### Computed density of states near the Fermi level and formation energy for crystals of space group P2/m

For 8 crystals of space group P2/m, density of states near the Fermi level and formation energy were calculated with PBEsol, using GPAW. The results are tabulated below. Mean atomic mass is not a calculated result. It follows from the formula.

\begin{tabular}{lrrr}
\hline
crystal & mean atomic mass (u) & DOS within 0.2 eV of the Fermi level (states/eV per atom) & formation energy (eV/atom) \\
\hline
MgReS4 & 56 & 0.52 & -0.57 \\
NiSbSe4 & 83 & 0.48 & -0.20 \\
NiSbTe4 & 115 & 0.59 & -0.11 \\
NiPdTe2Se2 & 96 & 0.48 & -0.31 \\
Co4PdPt2Rh & 104 & 1.10 & 0.04 \\
CaZn2AsP & 55 & 0.25 & -0.37 \\
NiSbS4 & 51 & 0.49 & -0.22 \\
Nb5W & 108 & 1.21 & -0.02 \\
\hline
\end{tabular}

At the top of the density of states near the Fermi level range is Nb5W with 1.21 states/eV per atom. At the bottom is CaZn2AsP with 0.25 states/eV per atom. As a rule, the formation energy is higher in crystals whose density of states near the Fermi level is higher. MgReS4 and NiSbSe4 go against this tendency. MgReS4 has the higher density of states near the Fermi level (0.52 states/eV per atom against 0.48 states/eV per atom), yet its formation energy is lower: -0.57 eV/atom against -0.20 eV/atom.